Below are effective electron masses of 7 crystals that contain oxygen, calculated with WC using Quantum ESPRESSO. The structures used here had earlier been relaxed with PBE. Unlike the other columns, the mean atomic mass needs no calculation beyond the formula.

```
crystal               structure  mean atomic mass (u)  electron mass (mₑ)
SrCaZr2Nb4O16                C2                    39               1.187
Na4SeSO8                   F222                    24               0.708
LaAlO3         cubic perovskite                    43               0.559
CrInO3                      R3c                    43               0.365
ScGa2InO6                    Cm                    40               0.254
MgZnO2                     P3m1                    30               0.245
Mg2Zn3CdO6                 P31m                    38               0.197
```

Effective electron mass does not follow mean atomic mass in any clear way here.

Not every crystal listed is known to be makeable. Calculations of this kind cannot decide that, and some exist only on paper.